## Values of surface energy, band gap and electron affinity calculated for films with (110) faces

The 12 films with (110) faces in the table were treated with PBE+D3(BJ) in CP2K 2026.2, and their surface energy, band gap and electron affinity are given as calculated.

| crystal | crystal structure | film | surface energy (J/m²) | band gap (eV) | electron affinity (eV) |
|---|---|---|---|---|---|
| CaHF(110) | half-Heusler | 11.5 Å | 0.773 | 4.35 | 0.627 |
| In2Si2O7(110) | C2/m | 10.3 Å | 1.035 | 2.07 | 5.317 |
| AlAs(110) | zinc blende | 4.1 Å | 0.813 | 1.87 | 3.613 |
| CuI(110) | zinc blende | 10.6 Å | 0.295 | 1.55 | 3.120 |
| ZnCdTe2(110) | I-42d | 8.9 Å | 0.395 | 1.72 | 3.500 |
| SiO2(110) | rutile | 8.9 Å | 1.750 | 3.43 | 4.430 |
| RbKIBr(110) | P4/mmm | 7.1 Å | 0.173 | 4.14 | 1.667 |
| LiCl(110) | rock salt | 9.0 Å | 0.608 | 4.99 | 1.620 |
| KF(110) | rock salt | 5.6 Å | 0.577 | 4.32 | 1.081 |
| InAs(110) | zinc blende | 12.9 Å | 0.648 | 0.53 | 4.318 |
| LiGaO2(110) | P4/mmm | 8.5 Å | 0.786 | 0.71 | 5.034 |
| InP(110) | zinc blende | 10.5 Å | 0.819 | 1.09 | 4.181 |

At the top of the band gap scale stands LiCl(110) with 4.99 eV, at the bottom InAs(110) with 0.53 eV. The electron affinity broadly decreases as the band gap increases across the table.

One departure from this trend concerns In2Si2O7(110) and InP(110). Although the band gap of In2Si2O7(110) is larger (2.07 eV versus 1.09 eV), its electron affinity is larger (5.317 eV versus 4.181 eV). Of the crystals listed, 3 contain indium. Their band gap averages 1.23 eV, that of the others 3.01 eV.